**Table of densities of states near the Fermi level for crystals that contain tellurium**

For 19 crystals that contain tellurium, the densities of states near the Fermi level were calculated with PBE using GPAW 26.7.0, and the results are collected in the table below. All structures were first relaxed with PBEsol and then used unchanged in the calculations. The mean atomic mass in the table is not a calculated result but follows directly from the chemical formula. The calculations cannot confirm that all of these crystals can be made. Some have so far been described only on paper.

| crystal | structure | DOS within 0.2 eV of the Fermi level (states/eV per atom) | mean atomic mass (u) |
|---|---|---|---|
| SrTaTe3 | P6_3/mmc | 0.431 | 130 |
| Zn3Te2Se | I4/mmm | 0.398 | 88 |
| Cu2SnPbTe4 | I-4 | 0.454 | 120 |
| ZrTeSe5 | Amm2 | 0.478 | 88 |
| PtTe | NiAs type | 0.546 | 161 |
| Sc2TeSe | R-3m | 0.559 | 74 |
| CsGaTeO | Pmm2 | 0.186 | 87 |
| Cd2SnTeSe2 | Imm2 | 0.218 | 105 |
| ZrSnTe4 | P-4m2 | 0.564 | 120 |
| BaNiTeS | Pmm2 | 0.590 | 89 |
| Hg2SnTeS2 | Imm2 | 0.314 | 119 |
| ZrWTe8 | P422 | 0.282 | 130 |
| Cu4TeSeS2 | P-6m2 | 0.689 | 66 |
| Li2AuAsTe4 | P-42m | 0.368 | 100 |
| ZnHgTeSe | Amm2 | 0.207 | 118 |
| BiSb3Te4Se2 | Imm2 | 0.599 | 124 |
| CdHgTeSe | Amm2 | 0.223 | 130 |
| ScZn2Te3F | P-6m2 | 0.128 | 83 |
| Y2TeSe | R-3m | 0.432 | 96 |

In terms of density of states near the Fermi level, the extremes are Cu4TeSeS2 (0.689 states/eV per atom) and ScZn2Te3F (0.128 states/eV per atom). The mean atomic mass does not appear to follow the density of states near the Fermi level in any consistent way here. Although the density of states near the Fermi level of Sc2TeSe (0.559 states/eV per atom) is close to that of ZrSnTe4 (0.564 states/eV per atom), their mean atomic mass differs markedly: 74 u against 120 u.